Below are 15 crystals that contain zinc with their effective electron mass and band gap. The values come from r2SCAN calculations run in Quantum ESPRESSO. The structures were relaxed with a different method, PBE, before these calculations.

| crystal | structure | electron mass (mₑ) | band gap (eV) |
|---|---|---|---|
| MgZnF4 | Cmmm | 0.520 | 5.80 |
| ZnF2 | rutile | 0.448 | 4.44 |
| SrYTaZnO6 | F-43m | 0.904 | 3.11 |
| Na2ZnS2 | Ibam | 0.268 | 2.94 |
| MgZnBr4 | Cmmm | 0.302 | 2.75 |
| ZnS | zinc blende | 0.187 | 2.52 |
| MgZn2CdS4 | P3m1 | 0.197 | 2.03 |
| Na2ZnO2 | Ibam | 0.321 | 1.90 |
| Mg2ZnCdO4 | Pm | 0.271 | 1.61 |
| SrMgZnN2 | P2/c | 0.170 | 1.41 |
| Zn3HgS4 | P3m1 | 0.150 | 1.10 |
| Zn2CdHgS4 | P3m1 | 0.128 | 0.94 |
| ZnSiN2 | P3m1 | 0.218 | 0.83 |
| MgZn2CdO4 | P3m1 | 0.201 | 0.80 |
| ZnHgS2 | P3m1 | 0.087 | 0.62 |

SrYTaZnO6 has the largest effective electron mass in the table, 0.904 mₑ. The smallest effective electron mass belongs to ZnHgS2, at 0.087 mₑ. In most pairs of crystals, the one with the larger band gap also has the larger effective electron mass.

Na2ZnS2 and Na2ZnO2 go against this. Although Na2ZnS2 has the larger band gap of the two (2.94 eV and 1.90 eV), its effective electron mass of 0.268 mₑ is smaller than the 0.321 mₑ of Na2ZnO2. The 3 crystals that contain mercury have a mean effective electron mass of 0.122 mₑ. For the others, the mean is 0.334 mₑ. Whether all of these crystals can be made is not answered by such calculations. Some exist only on paper.